Using VASP with TPSS, we computed the Fermi velocity and density of states near the Fermi level for a set of 9 crystals that contain carbon, listed in the table that follows. Structural relaxation was done in a separate step with PBE, ahead of these calculations. Mean atomic masses are included for reference. They come from the formulas, not from the calculations.

```
crystal         mean atomic mass (u)  mean Fermi velocity (×10⁵ m/s)  DOS within 0.2 eV of the Fermi level (states/eV per atom)
SnGeSiC (Pmm2)                 57.86                           7.905                                                       0.30
TaNbC2 (R-3m)                  74.47                           7.421                                                       0.35
GeSnPbC (Pmm2)                102.64                           6.169                                                       0.37
TiTaC2 (R3m)                   63.21                           5.005                                                       0.35
NbVC2 (R-3m)                   41.97                           4.778                                                       0.44
In2CO (P3m1)                   64.41                           4.223                                                       0.19
NbSiC2 (R3m)                   36.25                           3.328                                                       0.46
MoSiC2 (R3m)                   37.01                           3.104                                                       0.39
TiC (WC type)                  29.94                           2.656                                                       0.21
```

Crystals with a higher mean atomic mass mostly have a higher Fermi velocity as well, though the trend is not strict. Not every crystal fits, though. GeSnPbC has a mean atomic mass of 102.64 u against 57.86 u for SnGeSiC, but its Fermi velocity, at 6.169 ×10⁵ m/s, is lower than the 7.905 ×10⁵ m/s of SnGeSiC. The Fermi velocity spans from 2.656 ×10⁵ m/s for TiC up to 7.905 ×10⁵ m/s for SnGeSiC.